## Distance to the site's neighbours, gap between filled and empty levels and change in volume per atom for a set of titanium-doped crystals

The table lists the distance to the site's neighbours, gap between filled and empty levels and change in volume per atom of 16 titanium-doped crystals, calculated with HSE06 in the unnamed code.

```
crystal,crystal structure,defect,mean distance to neighbours (Å),gap between filled and empty levels (eV),change in volume (%)
LaVO4,P2_1/c,"Ti-doped, cell of 24 atoms",1.820,2.27,1.6
Al4Bi2O9,Pbam,"Ti-doped, cell of 30 atoms",1.972,2.55,-0.9
SnO2,P4_2/mnm,"Ti-doped, cell of 24 atoms",1.978,3.47,-1.8
Sc6TeO12,R-3,"Ti-doped, cell of 38 atoms",1.990,1.36,-0.1
SiN2,Pa-3,"Ti-doped, cell of 48 atoms",1.999,3.31,1.9
In2Si2O7,C2/m,"Ti-doped, cell of 44 atoms",2.084,2.16,-1.1
Cu2ZnSnS4,I-42m,"Ti-doped, cell of 40 atoms",2.288,1.60,-1.0
CaF2,fluorite,"Ti-doped, cell of 48 atoms",2.291,3.45,-1.1
ZnSnP2,I-42d,"Ti-doped, cell of 40 atoms",2.396,1.64,-0.7
ZnS,P6_3mc,"Ti-doped, cell of 48 atoms",2.456,1.53,0.8
InAg2BSe4,I-4,"Ti-doped, cell of 32 atoms",2.487,1.57,-1.1
CdGeP2,I-42d,"Ti-doped, cell of 32 atoms",2.505,1.38,-0.4
CdSiP2,I-42d,"Ti-doped, cell of 40 atoms",2.515,1.36,-0.3
TaAs,I4_1md,"Ti-doped, cell of 36 atoms",2.583,0.00,-0.1
GaInTe2,I4/mcm,"Ti-doped, cell of 32 atoms",2.618,0.00,1.0
ZnCuAgSnTe4,I-4,"Ti-doped, cell of 32 atoms",2.630,0.83,-1.0
```

As a rule, a larger distance to the site's neighbours goes with a smaller gap between filled and empty levels, though the pattern is not strict. The trend does not hold everywhere. Compared with Ti-doped Sc6TeO12, Ti-doped ZnSnP2 has a larger distance to the site's neighbours (2.396 Å against 1.990 Å), but its gap between filled and empty levels is larger (1.64 eV against 1.36 eV). Ti-doped Cu2ZnSnS4 and Ti-doped CaF2 have nearly the same distance to the site's neighbours (2.288 Å and 2.291 Å) but clearly different values of the gap between filled and empty levels: 1.60 eV and 3.45 eV. Grouping the table shows a mean gap between filled and empty levels of 0.73 eV among the 3 crystals that contain tellurium and of 2.02 eV among the remainder.